## Table of band gaps for crystals of 5 elements

I calculated the band gaps of 8 crystals of 5 elements with revPBE, using VASP 6.6.1, and the values are collected in the table below. The atomic positions and cells were taken from a prior PBEsol relaxation. Unlike the other columns, the mean atomic mass needs no calculation. The formula determines it.

| crystal | mean atomic mass (u) | band gap (eV) |
|---|---|---|
| NaLi2Sc3N3Cl3 (Cm) | 26.7 | 3.5 |
| Sc2Zn2AlInO8 (Cm) | 35.0 | 2.1 |
| Sn2Pb4TeSeS4 (C2) | 116.8 | 0.0 |
| Ba4HfTi2SnO12 (I4/mmm) | 56.7 | 2.7 |
| AlGaInB5N8 (Pm) | 23.6 | 2.6 |
| Na2LiSc3N3Cl3 (Cm) | 28.0 | 3.5 |
| ScInSiGeO7 (P1) | 33.9 | 3.5 |
| InNi6SnBiSb (Pmm2) | 91.6 | 0.0 |

I averaged the band gap separately: 0.9 eV for the 3 crystals that contain tin, and 3.0 eV for the rest. There is a loose tendency for crystals with a larger band gap to have a lower mean atomic mass. I'd point out ScInSiGeO7 and AlGaInB5N8 as a counterexample. ScInSiGeO7 has a band gap of 3.5 eV and AlGaInB5N8 one of 2.6 eV, while their mean atomic masses are 33.9 u and 23.6 u, so the mean atomic mass of ScInSiGeO7 is higher. The band gaps here are from revPBE, which usually gives smaller values than measurements.